## Calculated refractive index and minimum optical phonon frequency of crystals that contain calcium

The following table holds calculated values of the refractive index and minimum optical phonon frequency for 14 crystals that contain calcium. The calculations were done with PBEsol in VASP 6.6.1.

| crystal | structure | long-wavelength refractive index | min. optical phonon at Γ (cm⁻¹) |
|---|---|---|---|
| CaH12Br2O6 | P321 | 1.66 | 63 |
| Ca2SiGeO6 | Fm-3m | 2.01 | −192 |
| Ca2ScTaO6 | Fm-3m | 2.19 | −229 |
| CaBrF | P4/nmm | 1.83 | 78 |
| CaLa2S4 | I-42d | 2.80 | 92 |
| CaTe | P6_3/mmc | 2.26 | 55 |
| Ca2ZrO4 | I4/mmm | 2.07 | −139 |
| Ca2ZrTiO6 | I4/m | 2.33 | −142 |
| SrCa2Sb2 | P-3m1 | 2.89 | 74 |
| CaCrO4 | I4_1/amd | 1.92 | 63 |
| Ca2ZnWO6 | I4/m | 2.23 | −143 |
| CaNbNO2 | P4mm | 2.32 | 127 |
| Ba2CaTeO6 | I4/m | 2.00 | 27 |
| Ca2ZnO3 | P-3m1 | 2.08 | 89 |

When the crystals are compared by refractive index and by minimum optical phonon frequency, no clear connection between the two is found. The 10 crystals that contain oxygen have a mean refractive index of 2.08, and the others one of 2.44.

In the phonon table, imaginary frequencies have been written as negative values. When one of these is found, the structure cannot be regarded as stable in its present form.